# Table of change in volume per atom and distance to the site's neighbours for zinc-doped crystals that contain nitrogen

In this experiment 15 zinc-doped crystals that contain nitrogen were calculated with PET-OMat-S in UPET, and their change in volume per atom and distance to the site's neighbours are set out below.

| crystal | crystal structure | defect | change in volume (%) | mean distance to neighbours (Å) |
|---|---|---|---|---|
| Al3Ga2InN6 | Cm | Zn-doped, cell of 36 atoms | 0.53 | 2.04 |
| AlIn2BN4 | I-4 | Zn-doped, cell of 40 atoms | -1.14 | 2.15 |
| Ga2In2AsN3 | R3m | Zn-doped, cell of 32 atoms | -2.15 | 2.11 |
| Ga4PN3 | P3m1 | Zn-doped, cell of 32 atoms | -0.04 | 2.06 |
| InN | zinc blende | Zn-doped, cell of 32 atoms | -1.49 | 2.09 |
| Sc2AlN3 | P4/nmm | Zn-doped, cell of 48 atoms | 0.72 | 2.26 |
| AlIn3N4 | P-43m | Zn-doped, cell of 32 atoms | 1.19 | 2.08 |
| GaAl3N4 | Pm | Zn-doped, cell of 32 atoms | 1.37 | 2.04 |
| AlGa2In3N6 | P3m1 | Zn-doped, cell of 36 atoms | -1.31 | 2.03 |
| GaN | Cmc2_1 | Zn-doped, −1.2% biaxial strain in the (11-20) plane, cell of 32 atoms | 0.37 | 2.02 |
| AlBN2 | P-4m2 | Zn-doped, cell of 32 atoms | 0.67 | 1.96 |
| GaAlN2 | P3m1 | Zn-doped, cell of 36 atoms | 0.54 | 2.03 |
| Al2GaIn3N6 | P3m1 | Zn-doped, cell of 36 atoms | -1.82 | 2.04 |
| Al2Ga4As3N3 | P3m1 | Zn-doped, cell of 36 atoms | -0.80 | 2.22 |
| Sc3InN4 | Pmmm | Zn-doped, cell of 32 atoms | -1.00 | 2.30 |

Whether the change in volume per atom is high or low tells little about the distance to the site's neighbours of these crystals.